Distance to the site's neighbours, density of states near the Fermi level and change in volume per atom of point defects in crystals that contain tellurium

Here we look at 6 point defects in crystals that contain tellurium. For each one, the table gives the distance to the site's neighbours, density of states near the Fermi level and change in volume per atom, calculated with BEEF-vdW using VASP.

<table>
<tr><th>crystal</th><th>crystal structure</th><th>defect</th><th>mean distance to neighbours (Å)</th><th>DOS within 0.4 eV of the Fermi level (states/eV per atom)</th><th>change in volume (%)</th></tr>
<tr><td>Zr3Te2</td><td>I4/mmm</td><td>Se-doped, cell of 25 atoms</td><td>2.80</td><td>0.75</td><td>-0.88</td></tr>
<tr><td>HfTe2</td><td>CdI2 type</td><td>La-doped, cell of 27 atoms</td><td>3.15</td><td>0.23</td><td>4.40</td></tr>
<tr><td>SiTe2</td><td>CdI2 type</td><td>5.56% Au</td><td>2.82</td><td>0.42</td><td>0.15</td></tr>
<tr><td>PdTe</td><td>NiAs type</td><td>S-doped, cell of 32 atoms</td><td>2.74</td><td>0.57</td><td>-1.49</td></tr>
<tr><td>Hf3Te2</td><td>I4/mmm</td><td>I-doped, cell of 25 atoms</td><td>3.04</td><td>0.62</td><td>0.40</td></tr>
<tr><td>ScTe</td><td>NiAs type</td><td>Ti-doped, cell of 36 atoms</td><td>2.93</td><td>0.86</td><td>-0.46</td></tr>
</table>

Of all the crystals in the table, La-doped HfTe2 has the largest distance to the site's neighbours, at 3.15 Å, and S-doped PdTe has the smallest distance to the site's neighbours, at 2.74 Å. There is a tendency in the table: where the distance to the site's neighbours is larger, the change in volume per atom is usually larger as well. It is a tendency, not a strict law, so some crystals may not follow it. One exception is given by Ti-doped ScTe and SiTe2 with 5.56% Au, with values of distance to the site's neighbours of 2.93 Å and 2.82 Å and values of change in volume per atom of -0.46 % and 0.15 %. Here the crystal with the larger distance to the site's neighbours, Ti-doped ScTe, has the smaller change in volume per atom.